**Calculated gap between filled and empty levels and maximum atomic spin moment for point defects in crystals that contain boron**

I ran LDA calculations in CP2K 2026.2 for 10 point defects in crystals that contain boron and collected their gap between filled and empty levels and maximum atomic spin moment in the table below. Structural relaxation was done separately, with r2SCAN, before the calculations reported here.

| crystal | crystal structure | defect | gap between filled and empty levels (eV) | max. spin moment of an atom (μB) |
|---|---|---|---|---|
| Al5BN6 | R3 | Ge-doped, cell of 48 atoms | 0.308 | 0.45 |
| AlBN2 | R3m | Al vacancy, cell of 63 atoms | 0.448 | 0.85 |
| GaBN2 | P3m1 | Pb-doped, cell of 48 atoms | 0.151 | 0.38 |
| GaBO3 | R-3c | Ga vacancy, cell of 39 atoms | 0.000 | 0.34 |
| B2PN | R3m | P vacancy, cell of 51 atoms | 0.620 | 0.81 |
| Al3BN4 | Cmc2_1 | Fe-doped, cell of 48 atoms | 0.758 | 3.79 |
| AlBO3 | R-3c | Ni-doped, cell of 40 atoms | 0.000 | 0.77 |
| AlGaB4N6 | Cm | Pb-doped, cell of 72 atoms | 0.201 | 0.41 |
| BN | – | Si-doped, sheet, cell of 32 atoms | 1.367 | 0.76 |
| Ni20Sn3B6 | Fm-3m | Ni vacancy (14-fold site), cell of 28 atoms | 0.000 | 0.00 |

Crystals that contain nitrogen (7 of them) average 0.550 eV in gap between filled and empty levels, while the remaining ones average 0.000 eV. Crystals with a larger gap between filled and empty levels tend to have a larger maximum atomic spin moment as well, though not in every case. One exception is Pb-doped AlGaB4N6: its gap between filled and empty levels is larger than that of Ni-doped AlBO3 (0.201 eV against 0.000 eV), yet its maximum atomic spin moment is smaller (0.41 μB against 0.77 μB).